Crystals of space group I4/mmm that contain oxygen: minimum optical phonon frequency and lattice parameter a

For 10 crystals of space group I4/mmm that contain oxygen, the minimum optical phonon frequency and lattice parameter a were calculated with PBE in Quantum ESPRESSO and are given in the table.

| crystal | min. optical phonon at Γ (cm⁻¹) | a (Å) |
|---|---|---|
| Zn2SiO4 | −179.48 | 3.5234 |
| SiPb2O4 | −85.93 | 3.7440 |
| Ba4Sb2O | −83.66 | 5.2807 |
| Sr4Sb2O | −43.80 | 4.9971 |
| Sc2SeO2 | −29.10 | 3.6288 |
| La2TeO2 | 66.95 | 4.1338 |
| Ba2ZrO4 | 76.30 | 4.2247 |
| Ba2HfO4 | 79.80 | 4.1871 |
| Sr2TiO4 | 99.54 | 3.9155 |
| BaO2 | 133.28 | 3.8496 |

No clear link between lattice parameter a and minimum optical phonon frequency appears here. Of all entries, BaO2 has the highest minimum optical phonon frequency, at 133.28 cm⁻¹, and Zn2SiO4 the lowest, at −179.48 cm⁻¹. Phonon frequencies below zero are listed as negative numbers but are in fact imaginary. Their presence means that this form of the structure is not stable.